Calculated density and Debye temperature for crystals of space group Cm

The values in this table are density and Debye temperature for 14 crystals of space group Cm, calculated in tblite 0.8.0 at the GFN1-xTB level.

```
crystal        density (g/cm³)  elastic Debye temperature (K)
Si4Ge5Sn2C                 4.6                            317
Si11Sn                     2.6                            473
Si4Ge5Sn                   4.1                            339
Si2GeSn5                   5.1                            210
Al2Ga4As3P3                4.0                            340
Al5BP6                     2.3                            500
Ge7Sn                      5.2                            270
SiGe2Sn3                   5.3                            222
Al3As2P                    3.4                            367
Ga4InAs2P3                 4.5                            319
AlInP2                     3.6                            338
B3AsP2                     3.8                            845
Al3Ga3SbAs3P2              4.2                            306
Ga3In3AsP5                 4.5                            294
```

Looking at the density, the range runs from 2.3 g/cm³ for Al5BP6 up to 5.3 g/cm³ for SiGe2Sn3. The Debye temperature and the density broadly run in opposite directions here. A higher Debye temperature usually means a lower density, though not in every case. The trend does not hold everywhere. Al2Ga4As3P3 has a higher Debye temperature than AlInP2 (340 K vs. 338 K), and still its density (4.0 g/cm³) is higher than that of AlInP2 (3.6 g/cm³). Among the crystals, 5 contain germanium. Their average density is 4.9 g/cm³, against 3.7 g/cm³ for the rest of the table.